# Crystals that contain phosphorus: calculated Drude plasma energy and Fermi velocity

Calculations were carried out with Quantum ESPRESSO 7.5 at the PBEsol level for 11 crystals that contain phosphorus. The Drude plasma energy and Fermi velocity obtained are listed below. Unlike the other quantities, the mean atomic mass follows from the composition alone and was not obtained from the calculations.

| crystal | structure | Drude plasma energy (eV) | mean Fermi velocity (×10⁵ m/s) | mean atomic mass (u) |
|---|---|---|---|---|
| TaP | WC type | 2.12 | 3.65 | 106.0 |
| Sc2PSe | R-3m | 4.58 | 5.76 | 50.0 |
| AlInP2 | R-3m | 5.51 | 5.83 | 50.9 |
| MoP | WC type | 5.56 | 6.27 | 63.5 |
| Rh2P | antifluorite | 6.76 | 8.83 | 78.9 |
| NiP | Cmcm | 6.83 | 6.47 | 44.8 |
| GaInP2 | R-3m | 7.05 | 7.12 | 61.6 |
| Ir2P | antifluorite | 7.82 | 9.98 | 138.5 |
| CrP2 | P6/mmm | 7.83 | 3.89 | 38.0 |
| InBP2 | R-3m | 8.74 | 9.60 | 46.9 |
| SnP | rock salt | 8.92 | 14.05 | 74.8 |

The Fermi velocity and the Drude plasma energy are found to rise together in most cases. A departure from this tendency is seen for Rh2P and CrP2. Although the Fermi velocity of Rh2P (8.83 ×10⁵ m/s) is higher than that of CrP2 (3.89 ×10⁵ m/s), its Drude plasma energy is lower, at 6.76 eV against 7.83 eV. Of all entries, SnP has the highest Drude plasma energy and TaP the lowest, with 8.92 eV and 2.12 eV respectively.